This table covers 11 point defects in crystals that contain chlorine. The columns give distance to the site's neighbours, change in volume per atom and substitution energy, calculated with SevenNet-0 using SevenNet 0.13.0.

| crystal | crystal structure | defect | mean distance to neighbours (Å) | change in volume (%) | substitution energy (eV) |
|---|---|---|---|---|---|
| Li6ClF5 | P2/m | S-doped, cell of 24 atoms | 2.4061 | 4.4 | 5.030 |
| Li3ClO | Pm-3m | F-doped, cell of 40 atoms | 2.0927 | 4.0 | -1.525 |
| LiAgCl2 | C2/m | Na-doped, cell of 32 atoms | 2.7900 | 1.9 | -0.074 |
| LaCl3 | P6_3/m | Se-doped, cell of 24 atoms | 3.3573 | 1.9 | 2.390 |
| Li2BrCl | P4/mmm | Mg-doped, cell of 32 atoms | 2.5918 | 1.3 | 0.215 |
| Sr2NCl | R-3m | C-doped, +1% biaxial strain in the (0001) plane, cell of 28 atoms | 2.6916 | 0.5 | 3.049 |
| Sc2PCl3 | P4/mmm | Hf-doped, cell of 24 atoms | 2.5283 | -0.1 | 1.168 |
| BaMgCl2F2 | Cm | O-doped, cell of 24 atoms | 2.0097 | -0.1 | 1.852 |
| CsCl | rock salt | K-doped, cell of 32 atoms | 3.3068 | -0.3 | -0.005 |
| LuBi2ClO4 | P4/mmm | Se-doped, cell of 32 atoms | 3.5981 | -1.0 | 2.013 |
| Cs2SnCl6 | Fm-3m | Rb-doped, cell of 36 atoms | 3.7612 | -1.0 | 0.189 |

Of all entries, S-doped Li6ClF5 has the highest substitution energy (5.030 eV). F-doped Li3ClO has the lowest (-1.525 eV). In these data, the substitution energy does not follow the change in volume per atom in any clear way.

The defect energies refer to the pure elements as the source and sink of atoms. The defects carry no charge.